The table below lists the surface energy and mean nearest-neighbour distance of 11 films with (0001) faces, calculated with MACE-MPA-0 in MACE.

| crystal | crystal structure | film | surface energy (J/m²) | mean nearest-neighbour distance (Å) |
|---|---|---|---|---|
| SiO2(0001) | P3_121 | 7.3 Å | 2.197 | 1.5922 |
| MoPb2(0001) | P6_222 | 12.6 Å | 0.439 | 2.9036 |
| Mg3Sn(0001) | P6_3/mmc | 12.9 Å | 0.461 | 3.1433 |
| Rh2O3(0001) | R-3c | 14.0 Å | 0.801 | 1.9977 |
| PaPt3(0001) | P6_3/mmc | 10.1 Å | 1.269 | 2.8775 |
| Co(0001) | P6_3/mmc | 9.9 Å | 2.243 | 2.4388 |
| Si3N4(0001) | P6_3/m | 5.8 Å | 2.603 | 1.6703 |
| Ti(0001) | hcp | 11.6 Å | 1.871 | 2.8083 |
| Al(0001) | P6_3/mmc | 11.7 Å | 0.750 | 2.8435 |
| In2O3(0001) | P3_121 | 4.9 Å | 1.168 | 2.0614 |
| Al2O3(0001) | R-3c | 8.8 Å | 1.555 | 1.8017 |

Among the entries, Si3N4(0001) has the highest surface energy, at 2.603 J/m², and MoPb2(0001) has the lowest surface energy, at 0.439 J/m². Ordering the crystals by mean nearest-neighbour distance shows that the surface energy mostly runs the other way. Those with a larger mean nearest-neighbour distance usually have a lower surface energy. The trend does not hold for all pairs. The mean nearest-neighbour distance of Co(0001) is larger than that of Al2O3(0001) (2.4388 Å against 1.8017 Å), but its surface energy is higher (2.243 J/m² against 1.555 J/m²). With a mean nearest-neighbour distance of 2.8083 Å, Ti(0001) is nearly matched by Al(0001) (2.8435 Å) in this respect, yet the surface energy differs markedly, being 1.871 J/m² for Ti(0001) and 0.750 J/m² for Al(0001).